Calculations with PW91, performed in VASP 6.6.1, provide the minimum direct gaps of 13 crystals that contain gallium, which are shown in the table. Structural relaxation was done separately, with PBE, before the properties were calculated. Unlike the other columns, the mean atomic mass is not calculated but is fixed by the chemical formula.

```
crystal    structure  minimum direct gap (eV)  mean atomic mass (u)
Al3GaO6           R3                     4.68                 24.67
Sc3GaO6           R3                     4.33                 30.06
LuYGa2O6      P4/mmm                     3.01                 49.93
Ca2Ga2O5        Ima2                     2.18                 33.29
Ga2S3             Cc                     1.72                 47.13
Al2GaInP4      P-4m2                     1.64                 45.30
AlGa3B2P6         Cm                     1.46                 36.97
GaIn3O6           R3                     1.29                 51.02
Ga2Se3            Cc                     0.98                 75.27
Ga2CS            R3m                     0.96                 45.88
Ga2Te3            Cc                     0.72                104.45
GaIn5P6         P31m                     0.58                 69.14
GaAgSe2        I-42d                     0.18                 83.88
```

- As a rule, though not without exceptions, the crystals whose mean atomic mass is higher are those whose minimum direct gap is smaller.
- A case that does not fit is that of LuYGa2O6 and AlGa3B2P6. The mean atomic mass is 49.93 u for LuYGa2O6 and 36.97 u for AlGa3B2P6, and the minimum direct gap is 3.01 eV and 1.46 eV, so the crystal with the higher mean atomic mass here has the larger minimum direct gap.
- The series Ga2S3 1.72 eV, Ga2Se3 0.98 eV, Ga2Te3 0.72 eV differs only in one element, taken from successive rows of the same group, and its minimum direct gap decreases throughout.
- The values of minimum direct gap span the interval between GaAgSe2, at 0.18 eV, and Al3GaO6, at 4.68 eV.
- The mean minimum direct gap is 3.10 eV among the 5 crystals that contain oxygen and 1.03 eV among those that do not.

Not all of these crystals are necessarily obtainable in practice, since calculations like these cannot show that, and some exist only on paper.